The table lists the density of states near the Fermi level and density of 10 crystals that contain lead, calculated with LAK in VASP. The mean atomic mass follows from the formula alone and does not come from the calculations.

| crystal | structure | DOS within 0.2 eV of the Fermi level (states/eV per atom) | mean atomic mass (u) | density (g/cm³) |
|---|---|---|---|---|
| Mg5Pb | R32 | 0.4 | 54.8 | 3.84 |
| Si5GePb2 | Cmm2 | 0.0 | 78.4 | 5.05 |
| Mg2Pb | CdI2 type | 0.3 | 85.3 | 5.35 |
| Si2Pb | P3m1 | 0.0 | 87.8 | 5.36 |
| SnPbSbP | R3m | 0.5 | 119.7 | 5.59 |
| Ge2Pb3C | P3m1 | 0.2 | 129.8 | 7.24 |
| CdPbS2 | P4/mmm | 0.1 | 95.9 | 6.38 |
| Ge3Sn3Pb4 | Imm2 | 0.2 | 140.3 | 6.34 |
| Si2Ge3Pb | P3m1 | 0.1 | 80.2 | 5.17 |
| NbPb2O4 | I4/mmm | 0.4 | 81.6 | 8.61 |

The highest density in the table belongs to NbPb2O4 (8.61 g/cm³), the lowest to Mg5Pb (3.84 g/cm³). As a rule, the crystals with the higher mean atomic mass are also those whose density is higher.

SnPbSbP and NbPb2O4 go against this tendency. The mean atomic mass of SnPbSbP is higher (119.7 u against 81.6 u), while its density is lower: 5.59 g/cm³ against 8.61 g/cm³. Each atom of SnPbSbP occupies 35.572 Å³ on average, while in NbPb2O4 the figure is 15.742 Å³. Because density is the mean atomic mass divided by the volume per atom, this makes SnPbSbP the less dense of the two, even though its atoms are heavier. With 80.2 u and 81.6 u, Si2Ge3Pb and NbPb2O4 are nearly matched in mean atomic mass. In density, however, they differ clearly: 5.17 g/cm³ for Si2Ge3Pb and 8.61 g/cm³ for NbPb2O4.